Crystals that contain selenium: band gaps

For this report, the band gaps of 9 crystals that contain selenium were calculated with PBEsol using VASP, and the results are collected in the following table. Before these calculations, the structures of the crystals had been relaxed with a different method, PBE. The column for mean atomic mass follows from the formula alone and is therefore not a calculated result.

| crystal | structure | band gap (eV) | mean atomic mass (u) |
|---|---|---|---|
| Zn3Cd3Se2C2 | Cmm2 | 0.000 | 71.5 |
| MgMnSeO | Cm | 0.000 | 43.6 |
| Ge2SeS | R-3m | 0.000 | 64.1 |
| Hg4Sn2TeSeS4 | Amm2 | 0.000 | 114.5 |
| Ge2TeSe | Pm | 0.160 | 88.0 |
| CaMg2HgSe4 | R3m | 0.563 | 75.6 |
| RuSe2 | Pnnm | 0.595 | 86.3 |
| Pb6Te5Se | C2/m | 0.687 | 163.3 |
| Sn2Pb4TeSeS4 | Amm2 | 0.706 | 116.8 |

In most cases, the crystals with a higher mean atomic mass are also the ones whose band gap is larger, so the two properties tend to rise together. When Hg4Sn2TeSeS4 and CaMg2HgSe4 are compared, the tendency is reversed: Hg4Sn2TeSeS4 has the higher mean atomic mass, 114.5 u against 75.6 u, yet its band gap is smaller, 0.000 eV against 0.563 eV. The crystals Ge2TeSe and RuSe2 show that a similar mean atomic mass does not mean a similar band gap, since their mean atomic mass values are 88.0 u and 86.3 u but their band gap values are 0.160 eV and 0.595 eV. Band gaps calculated with PBEsol are usually smaller than the measured ones.